# Degree of spin polarisation near the Fermi level and formation energy of crystals that contain molybdenum, as calculated

What you see in the table are the degree of spin polarisation near the Fermi level and formation energy of 11 crystals that contain molybdenum, calculated with PBEsol using Quantum ESPRESSO 7.5. Unlike the other columns, the mean atomic mass is fixed by the formula alone.

| crystal | structure | mean atomic mass (u) | degree of spin polarisation (%) | formation energy (eV/atom) |
|---|---|---|---|---|
| CoMo3 | Pm-3n | 86.70 | 23 | 0.064 |
| Li4MoO4 | I4/m | 20.86 | 56 | -1.934 |
| Cr3Mo3Pb2 | R32 | 107.28 | 31 | 0.525 |
| Fe3MoGe4 | R3 | 69.25 | 31 | -0.122 |
| CrMoN2 | P-6m2 | 43.99 | 39 | -0.453 |
| Al2Mo | antifluorite | 49.97 | 8 | 0.505 |
| CrW3MoN5 | P3m1 | 76.95 | 16 | -0.425 |
| TiCr2MoN4 | Pmm2 | 37.98 | 8 | -0.985 |
| CrAl8Mo | C2/m | 36.38 | 3 | -0.136 |
| Co3MoGe4 | R3 | 70.41 | 13 | -0.157 |
| Ta2CoMo | Heusler | 129.20 | 38 | -0.124 |

The degree of spin polarisation near the Fermi level is highest for Li4MoO4 (56 %) and lowest for CrAl8Mo (3 %). In this table there is no clear connection between the formation energy and the degree of spin polarisation near the Fermi level.